Computed gap between filled and empty levels and distance to the site's neighbours of point defects in crystals that contain germanium

Here we list gap between filled and empty levels and distance to the site's neighbours for 13 point defects in crystals that contain germanium. The calculations used HSE06 and were run in the unnamed plane-wave code.

```
crystal,crystal structure,defect,gap between filled and empty levels (eV),mean distance to neighbours (Å)
Ge,diamond,"Li-doped, cell of 32 atoms",0.0,2.490
Hg2SiGeP4,I-4,"Te-doped, cell of 40 atoms",0.0,2.762
CuGe2As3,Cc,"Al-doped, cell of 36 atoms",0.0,2.456
Cu2GeSe2S,Cmc2_1,"P-doped, cell of 36 atoms",0.0,2.281
ZnGeSb2,I-42d,"Al-doped, cell of 32 atoms",0.0,2.688
ZnGeP2,I-42d,"Se-doped, cell of 32 atoms",0.0,2.521
ZnAg2GeSe4,I-4,"Cl-doped, cell of 32 atoms",0.6,2.721
ZnCu2GeS4,I-42m,3.12% Cl,0.9,2.540
In2Ge2O7,C2/m,"Bi-doped, cell of 33 atoms",1.2,2.065
GeN2,Pa-3,3.12% F,3.5,2.041
ZnGeO3,R3c,"Si-doped, cell of 40 atoms",3.9,1.825
MgGeO3,R-3,4.17% S,4.7,2.254
BaGeB2O6,R-3,25% Al,5.1,1.764
```

In most cases, the distance to the site's neighbours is smaller where the gap between filled and empty levels is larger. This is a tendency, not a rule. ZnCu2GeS4 with 3.12% Cl is an exception. Its gap between filled and empty levels is larger than that of P-doped Cu2GeSe2S (0.9 eV against 0.0 eV). Yet its distance to the site's neighbours is larger: 2.540 Å against 2.281 Å. Mean gap between filled and empty levels: 3.7 eV for the 4 crystals that contain oxygen, 0.6 eV for the others.